# Maximum atomic spin moment and gap between filled and empty levels for a set of point defects in crystals that contain selenium

The table below lists the maximum atomic spin moment and gap between filled and empty levels of 14 point defects in crystals that contain selenium. All values were calculated with LDA in SIESTA. Before these calculations, the structures were relaxed with a different method, PBE.

| crystal | crystal structure | defect | max. spin moment of an atom (μB) | gap between filled and empty levels (eV) |
|---|---|---|---|---|
| Zn2Cd2TeSe3 | Pmm2 | far pair of Sb dopants, cell of 32 atoms | 0.0 | 0.000 |
| NaCrSe2 | R-3m | Se vacancy, cell of 27 atoms | 3.6 | 0.000 |
| Ba2As2Se5 | P2_1 | As vacancy (site 4 of 4), cell of 35 atoms | 0.3 | 0.000 |
| Mg2SeS | P-4m2 | Mg vacancy, cell of 31 atoms | 0.4 | 0.000 |
| Zn4TeSeS2 | Pm | Zn vacancy (site 2 of 4), cell of 31 atoms | 0.0 | 0.000 |
| WMo2Se4S2 | – | W-on-Se antisite (next to 1 Mo and 2 W), sheet, cell of 27 atoms | 1.2 | 0.000 |
| ZnCdTeSe | R3m | Zn-on-Te antisite, cell of 28 atoms | 0.0 | 0.000 |
| Na3SbSe3 | P2_13 | Se-on-Sb antisite, cell of 28 atoms | 0.3 | 0.034 |
| Li2ZnSnSe4 | I-4 | Fe-doped, cell of 32 atoms | 3.3 | 0.044 |
| MgZnSeS | Pmm2 | 12.5% As | 0.5 | 0.170 |
| GaSe | – | Se-on-Ga antisite, sheet, cell of 64 atoms | 0.4 | 0.195 |
| Sc2MnSe4 | I4_1/amd | Zn-doped, cell of 28 atoms | 4.3 | 0.254 |
| MnSe | R-3m | Se vacancy, cell of 27 atoms | 4.2 | 0.567 |
| Mn2TeSe | Cm | Se vacancy, cell of 31 atoms | 4.4 | 0.587 |

The 3 crystals that contain manganese have a mean maximum atomic spin moment of 4.3 μB, compared with 0.9 μB for the others. The gap between filled and empty levels and the maximum atomic spin moment tend to go together in this table: a larger gap between filled and empty levels usually comes with a larger maximum atomic spin moment. The trend does not hold for the Se-on-Ga antisite in GaSe and the Se vacancy in NaCrSe2. The gap between filled and empty levels is 0.195 eV for the Se-on-Ga antisite in GaSe and 0.000 eV for the Se vacancy in NaCrSe2, while the maximum atomic spin moment is 0.4 μB and 3.6 μB respectively, so the maximum atomic spin moment of the Se-on-Ga antisite in GaSe is smaller.